# Entropy at 298 K, formation energy and maximum zone-centre phonon frequency without LO shift computed for crystals that contain chlorine

The table lists 15 crystals that contain chlorine with their entropy at 298 K, formation energy and maximum zone-centre phonon frequency without LO shift. Every value comes from my PBEsol calculations in VASP 6.6.1.

| crystal | entropy at 298 K (J/(K·mol of atoms)) | formation energy (eV/atom) | max. phonon at Γ, no LO shift (cm⁻¹) |
|---|---|---|---|
| BaClF (P4/nmm) | 35.58 | -3.341 | 282.9 |
| CaCl2 (Pbcn) | 36.71 | -2.446 | 252.5 |
| K2PdCl4 (P4/mmm) | 39.02 | -1.419 | 336.0 |
| BaCl2 (fluorite) | 40.75 | -2.644 | 163.8 |
| KCl (rock salt) | 41.41 | -1.983 | 139.2 |
| BaCl2 (Pnma) | 41.55 | -2.634 | 204.5 |
| NaAgCl2 (P4/mmm) | 41.66 | -1.129 | 214.3 |
| Cs2InAgCl6 (Fm-3m) | 46.30 | -1.440 | 276.1 |
| RbCl (CsCl type) | 47.29 | -1.945 | 102.0 |
| AgCl (rock salt) | 47.57 | -0.416 | 117.5 |
| Cs2AgSbCl6 (Fm-3m) | 49.10 | -1.343 | 268.9 |
| Ba2SbCl (R-3m) | 49.18 | -1.631 | 122.0 |
| CsRbCl2 (P4/mmm) | 50.73 | -1.983 | 130.6 |
| CsCl (CsCl type) | 50.92 | -1.997 | 93.5 |
| CsCl (rock salt) | 52.33 | -2.010 | 98.3 |

Where the entropy at 298 K is higher, the maximum zone-centre phonon frequency without LO shift is mostly lower. One case that goes against this is Cs2AgSbCl6 and KCl: Cs2AgSbCl6 has the higher entropy at 298 K of the two (49.10 J/(K·mol of atoms) against 41.41 J/(K·mol of atoms)), yet its maximum zone-centre phonon frequency without LO shift of 268.9 cm⁻¹ is higher than the 139.2 cm⁻¹ of KCl. Cs2AgSbCl6 and Ba2SbCl have nearly the same entropy at 298 K (49.10 J/(K·mol of atoms) and 49.18 J/(K·mol of atoms)), but their maximum zone-centre phonon frequencies without LO shift differ clearly: 268.9 cm⁻¹ and 122.0 cm⁻¹.